### Computed lattice parameter a and longitudinal speed of sound of selected crystals of space group P4/mmm that contain nitrogen

The lattice parameter a and longitudinal speed of sound given here for 14 crystals of space group P4/mmm that contain nitrogen are calculated values (SevenNet-l3i5, SevenNet).

```
crystal   a (Å)  longitudinal speed of sound (km/s)
ZrHfCN   3.2748                                 6.8
HfV3N4   3.0076                                 7.3
TiCrN2   2.9553                                 7.6
ScAlN2   3.0659                                10.0
Cd3BN3   3.3710                                 4.3
ZrHfN2   3.2348                                 6.3
TaNbN2   3.1366                                 5.6
HfVCN    3.1712                                 7.2
CaTaNO2  3.9963                                 7.1
TiMoCN   3.0582                                 8.0
Ti3NbN4  3.0487                                 8.6
NbCrCN   3.0818                                 7.8
TaPbNO2  4.0497                                 5.6
HfVN2    3.1030                                 6.3
```

Crystals with a larger lattice parameter a tend to have a lower longitudinal speed of sound, although not without exception. Compared with TaNbN2, CaTaNO2 has a larger lattice parameter a (3.9963 Å against 3.1366 Å) and nevertheless a higher longitudinal speed of sound (7.1 km/s against 5.6 km/s). The same deviation occurs for ScAlN2 relative to TiCrN2. The larger lattice parameter a belongs to ScAlN2 (3.0659 Å vs. 2.9553 Å), but its longitudinal speed of sound is higher (10.0 km/s vs. 7.6 km/s). Grouping the table by whether the crystals contain titanium gives a mean longitudinal speed of sound of 8.1 km/s for those 3 crystals and 6.8 km/s for the others. With 10.0 km/s, the longitudinal speed of sound of ScAlN2 is the highest in the set. With 4.3 km/s, that of Cd3BN3 is the lowest.